Formation energy, density and maximum zone-centre phonon frequency without LO shift for crystals of space group P4/mmm that contain molybdenum, as calculated

We list below the formation energy, density and maximum zone-centre phonon frequency without LO shift of 13 crystals of space group P4/mmm that contain molybdenum. None of these numbers is measured: all come from PET-OMat-S calculations run in UPET.

| crystal | formation energy (eV/atom) | density (g/cm³) | max. phonon at Γ, no LO shift (cm⁻¹) |
|---|---|---|---|
| Rh2WMo | -0.172 | 13.6 | 215 |
| Co6WMo | -0.026 | 11.4 | 252 |
| AgMo3 | 0.425 | 10.0 | 242 |
| NiMo | 0.009 | 9.8 | 232 |
| CoNiMo2 | 0.183 | 9.7 | 232 |
| AlCuMo2 | -0.008 | 8.0 | 336 |
| VW2MoSi8 | -0.395 | 7.6 | 421 |
| Mo2SiN | 0.444 | 7.4 | 491 |
| Al2RhMo | -0.484 | 7.3 | 376 |
| TiAl4Ag2Mo | -0.009 | 6.1 | 298 |
| Al5Mo3 | -0.118 | 5.7 | 365 |
| TiAl5AgMo | -0.236 | 5.1 | 315 |
| Al2Mo | -0.068 | 4.3 | 379 |

The maximum zone-centre phonon frequency without LO shift ranges from 215 cm⁻¹ for Rh2WMo up to 491 cm⁻¹ for Mo2SiN. If we compare two crystals, the one with the higher density will in most cases have the lower maximum zone-centre phonon frequency without LO shift. VW2MoSi8 and TiAl5AgMo go against this. Although VW2MoSi8 has the higher density of the two (7.6 g/cm³ and 5.1 g/cm³), its maximum zone-centre phonon frequency without LO shift of 421 cm⁻¹ is higher than the 315 cm⁻¹ of TiAl5AgMo. The same kind of exception appears with Mo2SiN and Al5Mo3. Here Mo2SiN is the one with the higher density, 7.4 g/cm³ as opposed to 5.7 g/cm³, yet the maximum zone-centre phonon frequency without LO shift of Mo2SiN, 491 cm⁻¹, is higher than the 365 cm⁻¹ found for Al5Mo3.